### Manganese-doped crystals compared by substitution energy, maximum gap near the Fermi level and maximum atomic spin moment

Below are substitution energy, maximum gap near the Fermi level and maximum atomic spin moment of 9 manganese-doped crystals. None of the values is measured. They were computed in VASP 6.6.1 with r2SCAN.

```
crystal     crystal structure                             defect  substitution energy (eV)  max. gap near the Fermi level (eV)  max. spin moment of an atom (μB)
CdTe                 wurtzite         Mn-doped, cell of 36 atoms                      −0.1                               1.183                             4.389
AlCuO2                   R-3m         Mn-doped, cell of 28 atoms                      −0.2                               0.649                             3.870
PbTiO3                   P4mm         Mn-doped, cell of 40 atoms                       4.6                               1.498                             2.707
Cu2AgPS4                I-42m         Mn-doped, cell of 32 atoms                       0.1                               1.053                             3.808
ScBiSb2Se6                  –  Mn-doped, sheet, cell of 40 atoms                       3.3                               0.755                             4.004
SrTiO3       cubic perovskite         Mn-doped, cell of 40 atoms                       4.2                               1.793                             2.749
Ge3N4                   Fd-3m         Mn-doped, cell of 28 atoms                      −1.2                               1.727                             2.945
GaAlN2                   P3m1         Mn-doped, cell of 48 atoms                       3.4                               1.375                             3.598
SiC               zinc blende         Mn-doped, cell of 32 atoms                       3.0                               1.135                             2.981
```

The maximum atomic spin moment and the maximum gap near the Fermi level tend to move in opposite directions. Crystals with a larger maximum atomic spin moment mostly have a smaller maximum gap near the Fermi level. The trend fails for Mn-doped CdTe and Mn-doped AlCuO2. By maximum atomic spin moment, Mn-doped CdTe is ahead: 4.389 μB against 3.870 μB. By maximum gap near the Fermi level, the result is larger for Mn-doped CdTe: 1.183 eV against 0.649 eV. No crystal here exceeds Mn-doped SrTiO3 in maximum gap near the Fermi level, at 1.793 eV. None falls below Mn-doped AlCuO2, at 0.649 eV.

All defects are in the neutral state. Energies are given for exchange of atoms with the pure elements.